The following table gives calculated maximum zone-centre phonon frequency without LO shift, mean nearest-neighbour distance, bulk modulus and formation energy for 11 crystals of three elements. The calculations used PET-OMat-S as implemented in UPET.

| crystal | structure | max. phonon at Γ, no LO shift (cm⁻¹) | mean nearest-neighbour distance (Å) | bulk modulus (GPa) | formation energy (eV/atom) |
|---|---|---|---|---|---|
| CdSnSb2 | P3m1 | 172.8 | 2.845 | 35.3 | 0.0059 |
| Co5CuTe8 | F-43m | 234.1 | 2.505 | 72.9 | -0.1510 |
| ZnGeAs2 | I-42d | 258.2 | 2.482 | 57.3 | -0.1545 |
| MgTaPt2 | P4/mmm | 289.1 | 2.808 | 153.4 | -0.7447 |
| Al2Cu2Ag | R-3m | 299.8 | 2.609 | 110.7 | -0.0378 |
| GaCuS2 | I-42d | 342.4 | 2.313 | 75.5 | -0.5826 |
| Ga3In4P7 | R3m | 355.5 | 2.459 | 64.2 | -0.2802 |
| Al2AsP | Pmn2_1 | 411.8 | 2.406 | 74.0 | -0.5509 |
| Cu3PS3 | R3c | 414.7 | 2.213 | 45.8 | -0.1432 |
| Ag3PbP7 | P2_1/m | 446.8 | 2.333 | 41.8 | -0.0291 |
| TiTaN | Cmmm | 685.3 | 2.087 | 237.5 | -1.1157 |

The formation energy ranges from -1.1157 eV/atom for TiTaN to 0.0059 eV/atom for CdSnSb2. As the formation energy increases, the bulk modulus tends to decrease. Take Al2Cu2Ag and Ga3In4P7. The formation energy of Al2Cu2Ag is higher, -0.0378 eV/atom against -0.2802 eV/atom, but its bulk modulus, 110.7 GPa, is higher than that of Ga3In4P7, 64.2 GPa.